With LDA in Quantum ESPRESSO 7.5, we calculate the minimum direct gap and ionisation energy of 11 films with (110) faces and list them below. Before these calculations, we relax the crystal structures with PBEsol.

```
crystal       crystal structure                    film  minimum direct gap (eV)  ionisation energy (eV)
ScN(110)              rock salt                   9.5 Å                      0.7                   3.673
PbTe(110)             rock salt                   9.1 Å                      0.9                   4.937
Si(110)                 diamond         3.8 Å, H-capped                      2.0                   5.236
InP(110)            zinc blende                  16.6 Å                      0.8                   5.329
CuCl(110)           zinc blende                   7.5 Å                      1.4                   5.567
Zn5S3O2(110)                  –  10 Å, O at the surface                      1.1                   5.771
LiI(110)              rock salt                  10.5 Å                      3.4                   5.860
ZnS(110)                      –  10 Å, S at the surface                      2.3                   6.219
BN(110)                       –   8 Å, B at the surface                      2.9                   6.903
CaV2O6(110)                C2/m                  13.7 Å                      2.5                   7.656
SiGeO4(110)              I4_1md                   8.6 Å                      2.9                   8.730
```

Of all entries, LiI(110) shows the largest minimum direct gap (3.4 eV), while ScN(110) shows the smallest minimum direct gap (0.7 eV). Crystals with a larger minimum direct gap mostly have a higher ionisation energy as well. The tendency fails for LiI(110) against CaV2O6(110): the minimum direct gap of LiI(110) is larger (3.4 eV versus 2.5 eV), and still its ionisation energy is lower (5.860 eV versus 7.656 eV).